## Properties of crystals that contain tantalum: maximum zone-centre phonon frequency without LO shift, minimum optical phonon frequency and volume per atom

The following entries cover 8 crystals that contain tantalum. Their maximum zone-centre phonon frequency without LO shift, minimum optical phonon frequency and volume per atom are calculated values, obtained with EAM in LAMMPS 22 Jul 2025.

| crystal | max. phonon at Γ, no LO shift (cm⁻¹) | min. optical phonon at Γ (cm⁻¹) | volume per atom (Å³) |
|---|---|---|---|
| TaMo7 (C2/m) | 282 | 128 | 15.855 |
| TaW3 (Cu3Au type) | 168 | 116 | 17.558 |
| TaW2Mo2 (I4/mmm) | 216 | 107 | 16.160 |
| Ta2W3 (C2/m) | 202 | 92 | 16.599 |
| ZrTa (Cmmm) | 195 | 75 | 20.256 |
| TaW4 (Fmmm) | 225 | 69 | 16.203 |
| TaCuAgPt (Pmmm) | 203 | 29 | 15.664 |
| Ta3Al4Ni2 (C222) | 298 | -30 | 15.951 |

The volume per atom ranges from 15.664 Å³ for TaCuAgPt to 20.256 Å³ for ZrTa. On the whole, the maximum zone-centre phonon frequency without LO shift is lower where the volume per atom is larger. One exception is TaW4: its volume per atom of 16.203 Å³ is larger than the 15.664 Å³ of TaCuAgPt, but its maximum zone-centre phonon frequency without LO shift, 225 cm⁻¹, is higher than that of TaCuAgPt, 203 cm⁻¹.

In the table of phonon frequencies, a negative value denotes an imaginary frequency, which indicates that the structure is not stable in this form.